**Calculated density, volume per atom and lattice parameter c for crystals of the NiAs type**

I ran PBEsol calculations in Quantum ESPRESSO for 8 crystals of the NiAs type and collected their density, volume per atom and lattice parameter c in the table below. The mean atomic mass in the table is not a calculated result. It follows directly from the chemical formula.

```
crystal	density (g/cm³)	volume per atom (Å³)	mean atomic mass (u)	c (Å)
CoCu	9.4	10.844	61.2	8.3098
CrGe	7.9	13.143	62.3	7.2349
NbAs	8.0	17.379	83.9	6.9742
CuSn	8.3	18.279	91.1	4.9816
ZrSi	4.9	20.051	59.7	6.8023
MnBi	10.0	21.944	132.0	5.6573
CdSe	7.0	22.636	95.7	6.5776
NaSb	4.3	27.751	72.4	5.4851
```

I find the largest lattice parameter c for CoCu, 8.3098 Å, and the smallest lattice parameter c for CuSn, 4.9816 Å. In general, a larger lattice parameter c goes with a smaller volume per atom in this set, with some exceptions. Not every crystal fits. Compared with CuSn, CdSe has a larger lattice parameter c (6.5776 Å versus 4.9816 Å) but a larger volume per atom (22.636 Å³ versus 18.279 Å³).